**Worked example: mean nearest-neighbour distance and surface energy of films that contain silicon**

The table below lists the calculated mean nearest-neighbour distance and surface energy of 10 films that contain silicon, obtained with PET-OMAD-S in UPET.

| crystal | crystal structure | film | mean nearest-neighbour distance (Å) | surface energy (J/m²) |
|---|---|---|---|---|
| Si5Pb(11-20) | P3m1 | 4.0 Å | 2.45 | 0.86 |
| ReSi(001) | P2_13 | 7.1 Å | 2.44 | 2.57 |
| Si3GeSnC3(11-20) | P3m1 | 5.1 Å | 1.93 | 1.31 |
| CaSi(001) | Cmcm | 3.9 Å | 2.64 | 0.86 |
| WMoSi2(10-10) | P-3m1 | 8.1 Å | 2.46 | 2.31 |
| ZrHfSi4(010) | Amm2 | 5.5 Å | 2.52 | 2.06 |
| PdSi(100) | Pnma | 8.3 Å | 2.40 | 1.68 |
| TiNbSi2(010) | Cmmm | 9.0 Å | 2.57 | 1.22 |
| TaSi2(001) | I4/mmm | 16.3 Å | 2.62 | 2.14 |
| HfPtSi2(100) | Pmn2_1 | 8.2 Å | 2.52 | 1.35 |

Both Si5Pb(11-20) and WMoSi2(10-10) have close values of mean nearest-neighbour distance (2.45 Å and 2.46 Å), yet Si5Pb(11-20) has a surface energy of 0.86 J/m² and WMoSi2(10-10) one of 2.31 J/m². No clear connection between mean nearest-neighbour distance and surface energy can be read from these values.